**Crystals that contain hafnium compared by density and mean nearest-neighbour distance**

Using VASP 6.6.1 with rev-vdW-DF2, we calculated the density and mean nearest-neighbour distance of 19 crystals that contain hafnium. Here are the numbers. The mean atomic mass column is derived from the formula alone and is not part of the computed results.

| crystal | mean atomic mass (u) | density (g/cm³) | mean nearest-neighbour distance (Å) |
|---|---|---|---|
| HfNbTe4 (P-6m2) | 130 | 7.6 | 2.852 |
| HfNbTe3S (P3m1) | 114 | 7.2 | 2.738 |
| HfWTe3S (P3m1) | 130 | 8.4 | 2.701 |
| ZrHfSe4 (P2/m) | 98 | 6.5 | 2.678 |
| ZrHfTe2S2 (P2/m) | 98 | 6.2 | 2.658 |
| HfTaSe4 (P-3m1) | 113 | 8.1 | 2.639 |
| Hf4Te2SeS5 (P3m1) | 101 | 7.0 | 2.625 |
| Hf2Se3S (Cm) | 104 | 7.2 | 2.607 |
| HfTaSe3S (P3m1) | 105 | 7.7 | 2.606 |
| HfTiSe3S (P3m1) | 83 | 6.1 | 2.584 |
| HfSi2 (Cmcm) | 78 | 8.0 | 2.567 |
| HfSnS4 (P2/m) | 71 | 5.2 | 2.557 |
| ZrHfBrCl5 (Cm) | 66 | 4.1 | 2.536 |
| Hf4TiSnS12 (P-1) | 70 | 5.4 | 2.510 |
| HfVSeS3 (P3m1) | 67 | 5.6 | 2.481 |
| HfCl3 (C2/m) | 71 | 5.0 | 2.480 |
| Hf3NbC4 (Pm-3m) | 85 | 11.6 | 2.293 |
| ScHfN2 (P4/mmm) | 63 | 9.2 | 2.246 |
| HfAg2SnO4 (Cm) | 72 | 9.0 | 2.208 |

For the mean nearest-neighbour distance, the range runs from 2.208 Å for HfAg2SnO4 up to 2.852 Å for HfNbTe4. The mean atomic mass and the mean nearest-neighbour distance mostly move together here. A crystal with a higher mean atomic mass usually also has a larger mean nearest-neighbour distance. The trend does not hold for HfAg2SnO4 and ZrHfBrCl5. The mean atomic mass is 72 u for HfAg2SnO4 and 66 u for ZrHfBrCl5, while the mean nearest-neighbour distance is 2.208 Å for HfAg2SnO4, which is smaller than the 2.536 Å of ZrHfBrCl5.